Table of lattice parameter a, elastic constant C11 and linear thermal expansion coefficient at 300 K for crystals of space group Pm-3m that contain boron

This report covers 10 crystals of space group Pm-3m that contain boron. For each of them I calculated the lattice parameter a, elastic constant C11 and linear thermal expansion coefficient at 300 K with PBEsol in Quantum ESPRESSO 7.5, and the table gives the values.

| crystal | a (Å) | C11 (GPa) | linear thermal expansion at 300 K (×10⁻⁶/K) |
|---|---|---|---|
| Sc3InB | 4.6342 | 168.67 | 8.97 |
| Sc3TlB | 4.6295 | 171.76 | 9.68 |
| Sc3PbB | 4.6256 | 199.71 | 9.28 |
| Sc3SnB | 4.5989 | 208.56 | 8.88 |
| Ti3AlB | 4.2302 | 330.15 | 6.38 |
| YRh3B | 4.1506 | 384.36 | 7.46 |
| BaB6 | 4.2433 | 400.69 | 4.54 |
| SrB6 | 4.1726 | 426.80 | 4.67 |
| CaB6 | 4.1307 | 440.22 | 5.53 |
| LaB6 | 4.1315 | 487.94 | 5.12 |

As far as I can see, the lattice parameter a tends to run against the elastic constant C11: where the elastic constant C11 is higher, the lattice parameter a is usually smaller. The trend does not hold for BaB6 and Ti3AlB. Although the elastic constant C11 of BaB6 is higher (400.69 GPa compared with 330.15 GPa), its lattice parameter a of 4.2433 Å is larger than the 4.2302 Å of Ti3AlB.